Consider the 6 films with (0001) faces in the table below, whose minimum direct gap, ionisation energy and mean nearest-neighbour distance have been obtained from PBEsol calculations run in CP2K 2026.2.

| crystal | crystal structure | film | minimum direct gap (eV) | ionisation energy (eV) | mean nearest-neighbour distance (Å) |
|---|---|---|---|---|---|
| Rh2S3(0001) | R-3c | 7.9 Å | 0.5 | 5.178 | 2.2675 |
| AlN(0001) | P6_3/mmc | 6.3 Å | 3.9 | 5.455 | 1.9159 |
| Te(0001) | P3_121 | 6.0 Å | 1.0 | 5.583 | 3.0777 |
| Al2O3(0001) | R-3c | 4.3 Å | 3.5 | 5.707 | 1.7491 |
| Ga2O3(0001) | R-3c | 6.7 Å | 3.0 | 7.394 | 1.8797 |
| GeO2(0001) | P3_221 | 9.5 Å | 3.5 | 8.247 | 1.7565 |

The ionisation energy ranges from 5.178 eV for Rh2S3(0001) up to 8.247 eV for GeO2(0001). Broadly speaking, the crystals with a larger mean nearest-neighbour distance are those with a lower ionisation energy, though the link is a tendency rather than a rule.

Te(0001) and Rh2S3(0001) go against this tendency. Te(0001) has the larger mean nearest-neighbour distance (3.0777 Å against 2.2675 Å), yet its ionisation energy is higher: 5.583 eV against 5.178 eV. Compare AlN(0001) and Ga2O3(0001). Their mean nearest-neighbour distance is almost equal (1.9159 Å and 1.8797 Å), while the ionisation energy is 5.455 eV for the first and 7.394 eV for the second.